Calculated with r2SCAN in the unnamed plane-wave code, the c-axis product of resistivity and mean free path and c-axis Drude plasma energy of 8 crystals that contain scandium are collected in the table below. The column of mean atomic mass needs no calculation, since it follows from the formula.

```
crystal   structure  c-axis product of resistivity and mean free path (×10⁻¹⁶ Ω m²)  c-axis Drude plasma energy (eV)  mean atomic mass (u)
Sc2ZnGa      P4/mmm                                                            14.6                             3.95                 56.25
ScP2         P6/mmm                                                            16.5                             4.95                 35.63
Sc2GeS         R-3m                                                            43.8                             2.51                 48.65
Sc2C           R-3m                                                           220.4                             0.67                 33.97
Sc2GeSe        R-3m                                                            52.2                             2.29                 60.38
Sc2PC2       I4/mmm                                                            12.7                             5.46                 28.98
Sc3AlCu2     P4/mmm                                                            18.1                             3.38                 48.16
Sc2GeTe        R-3m                                                            66.2                             2.05                 72.54
```

- Among these crystals, Sc2PC2 has the highest c-axis Drude plasma energy, at 5.46 eV, while Sc2C has the lowest, at 0.67 eV.
- Crystals with a larger c-axis product of resistivity and mean free path mostly have a lower c-axis Drude plasma energy.
- The tendency does not hold for ScP2 and Sc2ZnGa. Of the two, ScP2 has the larger c-axis product of resistivity and mean free path (16.5 ×10⁻¹⁶ Ω m² against 14.6 ×10⁻¹⁶ Ω m²), while its c-axis Drude plasma energy is higher: 4.95 eV against 3.95 eV.
- Down one group of the periodic table, the series Sc2GeS 2.51 eV, Sc2GeSe 2.29 eV, Sc2GeTe 2.05 eV shows a c-axis Drude plasma energy that decreases at each step.
- Of the entries, 3 contain germanium, and their mean c-axis Drude plasma energy is 2.28 eV, compared with 3.68 eV for the remaining crystals.